# Computed change in volume per atom and distance to the site's neighbours of point defects in crystals that contain silicon

The values of change in volume per atom and distance to the site's neighbours in the table come from r2SCAN calculations in the unnamed code on 17 point defects in crystals that contain silicon.

<table>
<tr><th>crystal</th><th>crystal structure</th><th>defect</th><th>change in volume (%)</th><th>mean distance to neighbours (Å)</th></tr>
<tr><td>Hf5Si3</td><td>P6_3/mcm</td><td>10% Zr</td><td>0.504</td><td>3.188</td></tr>
<tr><td>Zr2SiGe</td><td>Pmn2_1</td><td>25% Ga</td><td>0.907</td><td>2.786</td></tr>
<tr><td>ZrPt3Si4</td><td>Pm</td><td>Ge-doped, cell of 32 atoms</td><td>0.716</td><td>2.761</td></tr>
<tr><td>BaPdSiGe2</td><td>I4mm</td><td>In-doped, cell of 25 atoms</td><td>1.664</td><td>2.741</td></tr>
<tr><td>Ti3MoSi8</td><td>Imm2</td><td>Hf-doped, cell of 60 atoms</td><td>0.810</td><td>2.713</td></tr>
<tr><td>CoSi</td><td>P2_13</td><td>12.5% Sb</td><td>11.294</td><td>2.674</td></tr>
<tr><td>Mo3Si5Ge</td><td>Fmm2</td><td>Al-doped, cell of 27 atoms</td><td>0.565</td><td>2.656</td></tr>
<tr><td>Co3IrSi4</td><td>R3</td><td>Pt-doped, cell of 32 atoms</td><td>0.330</td><td>2.610</td></tr>
<tr><td>Si3Ge2</td><td>C2/m</td><td>Sb-doped, cell of 40 atoms</td><td>0.928</td><td>2.608</td></tr>
<tr><td>CoNi3Si8</td><td>Cmmm</td><td>12.5% As</td><td>4.059</td><td>2.596</td></tr>
<tr><td>SiGe2Sn</td><td>P-4m2</td><td>P-doped, cell of 32 atoms</td><td>−0.063</td><td>2.494</td></tr>
<tr><td>YIr2Si2</td><td>I4/mmm</td><td>Ge-doped, cell of 25 atoms</td><td>0.680</td><td>2.467</td></tr>
<tr><td>Si5Ge7</td><td>C2</td><td>10% Ga</td><td>0.642</td><td>2.413</td></tr>
<tr><td>SiC</td><td>P6_3mc</td><td>2.78% As</td><td>2.093</td><td>2.199</td></tr>
<tr><td>Si11Pb</td><td>P3m1</td><td>B-doped, cell of 48 atoms</td><td>−1.772</td><td>2.121</td></tr>
<tr><td>Si7SnC8</td><td>R3m</td><td>12.5% B</td><td>2.672</td><td>2.018</td></tr>
<tr><td>HfSi2N4</td><td>Cc</td><td>4.17% O</td><td>0.273</td><td>1.731</td></tr>
</table>

The change in volume per atom reaches its maximum for CoSi with 12.5% Sb (11.294 %) and its minimum for B-doped Si11Pb (−1.772 %). In this table, the distance to the site's neighbours and the change in volume per atom show no clear relation.